### Distance to the site's neighbours, change in volume per atom, density of states near the Fermi level and substitution energy of point defects in crystals that contain titanium

We collect here the distance to the site's neighbours, change in volume per atom, density of states near the Fermi level and substitution energy of 11 point defects in crystals that contain titanium. Each value was computed with r2SCAN+D3(BJ) using VASP 6.6.1.

| crystal | crystal structure | defect | mean distance to neighbours (Å) | change in volume (%) | DOS within 0.4 eV of the Fermi level (states/eV per atom) | substitution energy (eV) |
|---|---|---|---|---|---|---|
| TiPtS4 | P-3m1 | N-doped, cell of 24 atoms | 1.943 | −4.390 | 0.15 | 1.42 |
| TiS2 | CdI2 type | Al-doped, cell of 27 atoms | 2.396 | −0.969 | 0.15 | 2.24 |
| TiSe2 | CdI2 type | S-doped, cell of 27 atoms | 2.414 | −0.638 | 0.27 | −0.40 |
| TiMoS4 | R3m | As-doped, cell of 24 atoms | 2.557 | −0.567 | 0.25 | 2.44 |
| HfTiTe2Se2 | Pm | As-doped, cell of 24 atoms | 2.570 | −1.583 | 0.23 | 0.90 |
| Zr2TiSe6 | C2/m | Ta-doped, cell of 27 atoms | 2.592 | −1.771 | 0.31 | 2.06 |
| ZrTiTeSe3 | Pm | Hf-doped, cell of 24 atoms | 2.692 | 1.902 | 0.25 | −0.77 |
| TiMoTe2S2 | P3m1 | Sb-doped, cell of 24 atoms | 2.731 | 1.872 | 0.44 | 1.87 |
| TiTe2 | CdI2 type | Ta-doped, cell of 27 atoms | 2.784 | 0.293 | 0.48 | 1.33 |
| TiSnTe2S2 | P3m1 | Cl-doped, cell of 24 atoms | 2.821 | 0.131 | 0.45 | −0.04 |
| TiSnSe4 | P2/m | Bi-doped, cell of 24 atoms | 2.857 | 7.320 | 0.25 | 0.64 |

The data show a tendency for the distance to the site's neighbours and the density of states near the Fermi level to move together. A crystal with a larger distance to the site's neighbours mostly has a higher density of states near the Fermi level. One exception concerns Bi-doped TiSnSe4 and Ta-doped Zr2TiSe6. Of the two, Bi-doped TiSnSe4 has the larger distance to the site's neighbours, at 2.857 Å compared with 2.592 Å. Its density of states near the Fermi level of 0.25 states/eV per atom is nevertheless lower than the 0.31 states/eV per atom found for Ta-doped Zr2TiSe6.

Each defect is taken as neutral. Its energy is defined for atoms exchanged with the pure elements.